We calculated the minimum direct gap and electron affinity for 9 films with (110) faces using PBE+D3(BJ) in VASP, and the results are gathered in the table. The crystal structures were relaxed beforehand with PBEsol, a different method from the one used for the values here.

```
crystal         crystal structure                     film  minimum direct gap (eV)  electron affinity (eV)
In5Sb2As3(110)                  –  11 Å, Sb at the surface                     0.45                    3.99
In2SbAs(110)                    –   9 Å, Sb at the surface                     0.65                    3.77
LaH3(110)                   Fm-3m                   11.7 Å                     0.68                    1.79
GaAs(110)             zinc blende                    4.0 Å                     1.72                    3.67
BeO(110)                 P4_2/mnm                   11.4 Å                     2.16                    3.39
SiC(110)              zinc blende          4.6 Å, H-capped                     2.85                    2.55
NaI(110)                        –  11 Å, Na at the surface                     3.19                    2.35
CsI(110)                CsCl type                   15.9 Å                     3.51                    1.41
GeO2(110)                  C222_1                    4.4 Å                     3.56                    4.78
```

At 4.78 eV, GeO2(110) tops the table in electron affinity, while CsI(110) sits at the bottom with 1.41 eV. The electron affinity does not appear to depend in any clear way on the minimum direct gap for these crystals.